The bulk moduli shown for these 11 crystals that contain boron come from PBEsol calculations run in the unnamed code. No calculation is needed for the mean atomic mass, which the formula fixes.

| crystal | structure | mean atomic mass (u) | bulk modulus (GPa) |
|---|---|---|---|
| WB | Cmcm | 97.33 | 360 |
| WAlB | Cmcm | 73.88 | 238 |
| HfB2 | AlB2 type | 66.70 | 261 |
| RuB2 | Pmmn | 40.90 | 301 |
| ZrB2 | AlB2 type | 37.61 | 250 |
| Cr2AlB2 | Cmmm | 30.52 | 241 |
| CrB2 | AlB2 type | 24.54 | 222 |
| YB6 | CaB6 type | 21.97 | 177 |
| BSi | P6_3mc | 19.45 | 125 |
| MgB2 | AlB2 type | 15.31 | 147 |
| LiB | Imma | 8.88 | 35 |

Crystals with a higher mean atomic mass tend to have a higher bulk modulus, though not in every case. WAlB has a higher mean atomic mass than RuB2 (73.88 u against 40.90 u). Its bulk modulus, at 238 GPa, is nevertheless lower than the 301 GPa of RuB2. At 360 GPa, the bulk modulus of WB is the highest in the table. That of LiB, at 35 GPa, is the lowest.